**Calculated maximum zone-centre phonon frequency without LO shift and mean nearest-neighbour distance of crystals of four elements**

The table below gives the maximum zone-centre phonon frequency without LO shift and mean nearest-neighbour distance of 11 crystals of four elements, as calculated with MACE-MPA-0 in MACE. The mean atomic mass is not a result of the calculations but follows directly from the formula.

```
crystal     structure  mean atomic mass (u)  max. phonon at Γ, no LO shift (cm⁻¹)  mean nearest-neighbour distance (Å)
TaGaN2O          C2/m                    59                                833.54                                 1.94
LiZr2SbO6      P4/mmm                    41                                773.69                                 2.24
ScNbSn2O6      P4/mmm                    47                                695.76                                 2.16
Ta2NbMoC4        C2/m                    75                                649.88                                 2.20
Ti3Nb3C2N4       P3m1                    42                                606.26                                 2.15
Ba2LaTi3O8     P4/mmm                    49                                479.94                                 2.16
Zn2Hg2PbS5       Imm2                    90                                288.61                                 2.47
Hf3TaNbMn         R3m                   144                                262.05                                 2.58
LiTa2AgSe6         R3                    95                                256.73                                 2.53
SrMnCoAs2       I-4m2                    70                                250.42                                 2.56
GeSnSb4Te8       C2/m                   121                                141.03                                 3.01
```

The highest maximum zone-centre phonon frequency without LO shift in the table is found for TaGaN2O (833.54 cm⁻¹), and the lowest for GeSnSb4Te8 (141.03 cm⁻¹). The mean nearest-neighbour distance and the maximum zone-centre phonon frequency without LO shift broadly run in opposite directions: the crystals with a larger mean nearest-neighbour distance mostly have a lower maximum zone-centre phonon frequency without LO shift. This does not hold for LiZr2SbO6 and Ti3Nb3C2N4. The mean nearest-neighbour distance of LiZr2SbO6 is larger (2.24 Å against 2.15 Å), but its maximum zone-centre phonon frequency without LO shift is higher, at 773.69 cm⁻¹ against 606.26 cm⁻¹. Averaged over the 4 crystals that contain oxygen, the maximum zone-centre phonon frequency without LO shift comes to 695.73 cm⁻¹. The other crystals give a mean of 350.71 cm⁻¹.